**A comparison of refractive index at 589 nm and median optical transition energy in crystals of three elements**

In the following table, 12 crystals of three elements are compared by their refractive index at 589 nm and median optical transition energy. These values come from calculations with r2SCAN (shifted to the r2SCAN0 gap) in VASP 6.6.1.

<table>
<tr><th>crystal</th><th>structure</th><th>refractive index at 589 nm</th><th>median optical transition energy (eV)</th></tr>
<tr><td>AgGaS2</td><td>I-42d</td><td>2.368</td><td>8.05</td></tr>
<tr><td>AlGa7C6</td><td>Pm</td><td>2.931</td><td>6.87</td></tr>
<tr><td>CaHF</td><td>half-Heusler</td><td>1.571</td><td>11.65</td></tr>
<tr><td>MgSiAs2</td><td>I-42d</td><td>2.930</td><td>5.76</td></tr>
<tr><td>Ti3Bi4O12</td><td>I4/mmm</td><td>2.404</td><td>8.25</td></tr>
<tr><td>Al3GaC3</td><td>Pm</td><td>2.634</td><td>7.67</td></tr>
<tr><td>Ca4H3F5</td><td>P-43m</td><td>1.537</td><td>13.08</td></tr>
<tr><td>Al3Ga5C6</td><td>Pm</td><td>2.802</td><td>7.23</td></tr>
<tr><td>SrSnO3</td><td>I4/mcm</td><td>1.833</td><td>12.14</td></tr>
<tr><td>AlAgSe2</td><td>I-42d</td><td>2.361</td><td>7.59</td></tr>
<tr><td>CdSnP2</td><td>P-4m2</td><td>3.303</td><td>5.39</td></tr>
<tr><td>Ca4H7F</td><td>P-43m</td><td>1.787</td><td>9.04</td></tr>
</table>

The median optical transition energy ranges from 5.39 eV for CdSnP2 up to 13.08 eV for Ca4H3F5. On the whole, the median optical transition energy tends to be lower where the refractive index at 589 nm is higher. An exception is Ti3Bi4O12: its refractive index at 589 nm is higher than that of AlAgSe2 (2.404 against 2.361), yet its median optical transition energy is higher (8.25 eV against 7.59 eV).